Here we look at 13 crystals that contain titanium. Their elastic constant C44 and bulk modulus were calculated in MACE 0.3.16 with MACE-MPA-0, and the table below shows the results.

```json
[
  {"crystal": "TiTaPb2O6 (Fm-3m)", "C44 (GPa)": 65, "bulk modulus (GPa)": 157.31},
  {"crystal": "TiSi5N8 (I-4)", "C44 (GPa)": 137, "bulk modulus (GPa)": 227.46},
  {"crystal": "TiNb4VN6 (P3m1)", "C44 (GPa)": 154, "bulk modulus (GPa)": 285.92},
  {"crystal": "CsLuTi2O6 (P4/mmm)", "C44 (GPa)": 20, "bulk modulus (GPa)": 178.51},
  {"crystal": "Ti2MnCo (P4/mmm)", "C44 (GPa)": 66, "bulk modulus (GPa)": 170.13},
  {"crystal": "YZr2Ti (P3m1)", "C44 (GPa)": 27, "bulk modulus (GPa)": 68.54},
  {"crystal": "TiTaB2 (R-3m)", "C44 (GPa)": 180, "bulk modulus (GPa)": 237.56},
  {"crystal": "Sc2Ti2O7 (Fd-3m)", "C44 (GPa)": 79, "bulk modulus (GPa)": 191.87},
  {"crystal": "BaEuTi2O6 (P4/mmm)", "C44 (GPa)": 91, "bulk modulus (GPa)": 175.07},
  {"crystal": "TiNbCo9W (P4mm)", "C44 (GPa)": 145, "bulk modulus (GPa)": 221.74},
  {"crystal": "Ti3AlSi (Pm-3m)", "C44 (GPa)": 21, "bulk modulus (GPa)": 98.02},
  {"crystal": "Ti3Ta2CuRu4 (P4mm)", "C44 (GPa)": 68, "bulk modulus (GPa)": 191.62},
  {"crystal": "Zr2TiS6 (P-3m1)", "C44 (GPa)": 26, "bulk modulus (GPa)": 91.63}
]
```

There is a general tendency in the table for the bulk modulus to increase as the elastic constant C44 increases. You can see an exception in TiTaPb2O6 and CsLuTi2O6: TiTaPb2O6 has the higher elastic constant C44 of the two, 65 GPa compared with 20 GPa, and still its bulk modulus (157.31 GPa) is lower than that of CsLuTi2O6 (178.51 GPa). The bulk modulus ranges from 68.54 GPa for YZr2Ti up to 285.92 GPa for TiNb4VN6.